We calculated the Fermi velocity, density of states near the Fermi level and degree of spin polarisation near the Fermi level for 8 crystals that contain tellurium with PBEsol in FLEUR. The results are given in the table. The calculations started from structures that had been relaxed with PBE. The mean atomic mass needed no calculation of the kind described above, since it followed from the formula alone.

```json
[
  {"crystal": "TbTe (rock salt)", "mean Fermi velocity (×10⁵ m/s)": 0.5, "mean atomic mass (u)": 143, "DOS within 0.2 eV of the Fermi level (states/eV per atom)": 6.14, "degree of spin polarisation (%)": 93.8},
  {"crystal": "MnPtTe2 (P-3m1)", "mean Fermi velocity (×10⁵ m/s)": 5.5, "mean atomic mass (u)": 126, "DOS within 0.2 eV of the Fermi level (states/eV per atom)": 0.61, "degree of spin polarisation (%)": 11.7},
  {"crystal": "MnCdTe2 (P4/mmm)", "mean Fermi velocity (×10⁵ m/s)": 5.7, "mean atomic mass (u)": 106, "DOS within 0.2 eV of the Fermi level (states/eV per atom)": 0.30, "degree of spin polarisation (%)": 47.3},
  {"crystal": "VMoTe2 (P-3m1)", "mean Fermi velocity (×10⁵ m/s)": 2.8, "mean atomic mass (u)": 101, "DOS within 0.2 eV of the Fermi level (states/eV per atom)": 0.60, "degree of spin polarisation (%)": 81.9},
  {"crystal": "MnTe (rock salt)", "mean Fermi velocity (×10⁵ m/s)": 5.3, "mean atomic mass (u)": 91, "DOS within 0.2 eV of the Fermi level (states/eV per atom)": 0.64, "degree of spin polarisation (%)": 18.7},
  {"crystal": "TiCrTe2 (P-3m1)", "mean Fermi velocity (×10⁵ m/s)": 2.5, "mean atomic mass (u)": 89, "DOS within 0.2 eV of the Fermi level (states/eV per atom)": 0.65, "degree of spin polarisation (%)": 0.8},
  {"crystal": "Fe2TeSe (P-6m2)", "mean Fermi velocity (×10⁵ m/s)": 2.7, "mean atomic mass (u)": 80, "DOS within 0.2 eV of the Fermi level (states/eV per atom)": 1.11, "degree of spin polarisation (%)": 47.2},
  {"crystal": "Mn2TeO (P3m1)", "mean Fermi velocity (×10⁵ m/s)": 2.6, "mean atomic mass (u)": 63, "DOS within 0.2 eV of the Fermi level (states/eV per atom)": 0.61, "degree of spin polarisation (%)": 34.2}
]
```

Reading down the column, we found the highest density of states near the Fermi level for TbTe (6.14 states/eV per atom) and the lowest density of states near the Fermi level for MnCdTe2 (0.30 states/eV per atom). The table showed a tendency for the density of states near the Fermi level to be lower in crystals whose Fermi velocity was higher. For MnPtTe2 compared with VMoTe2, the tendency was reversed. The Fermi velocity was 5.5 ×10⁵ m/s against 2.8 ×10⁵ m/s, while the density of states near the Fermi level was 0.61 states/eV per atom against 0.60 states/eV per atom, so MnPtTe2 had the higher Fermi velocity and still the higher density of states near the Fermi level.